## Net spin moments per atom for a set of crystals of two elements

Listed below are 16 crystals of two elements together with their net spin moments per atom, as calculated in VASP 6.6.1 at the rev-vdW-DF2 level. Before these calculations, the structures were relaxed using PBEsol, which is not the method used for the values here. The column of mean atomic masses needs no calculation, since it comes straight from the formula.

```
crystal    structure  net moment per atom (μB)  mean atomic mass (u)
NiAg       CsCl type                      0.12                  83.3
CoNi           Fd-3m                      1.11                  58.8
V3O4           Fd-3m                      0.59                  31.0
Co7Rh           Fmmm                      1.52                  64.4
Co2Mo    cubic Laves                      0.35                  71.3
MnB             Pnma                      0.87                  32.9
FeNi          P4/mmm                      1.54                  57.3
MnSb       NiAs type                      1.39                  88.3
Co4B3           C2/c                      0.10                  38.3
LaCo5         P6/mmm                      1.11                  72.3
NiAg            R-3m                      0.13                  83.3
Fe3Ni     Cu3Au type                      1.41                  56.6
NiAg          P4/mmm                      0.14                  83.3
CoCu            C2/m                      0.76                  61.2
CoCu       CsCl type                      0.72                  61.2
Co2Cu           P2/m                      1.06                  60.5
```

For the net spin moment per atom, the extremes are FeNi (1.54 μB) and Co4B3 (0.10 μB), the former being the largest and the latter the smallest. Knowing the mean atomic mass of a crystal here tells us little about its net spin moment per atom. The mean net spin moment per atom is 0.13 μB among the 3 crystals that contain silver and 0.96 μB among those that do not. The mean atomic mass hardly separates Co2Mo (71.3 u) from LaCo5 (72.3 u). The net spin moment per atom, by contrast, does: 0.35 μB against 1.11 μB.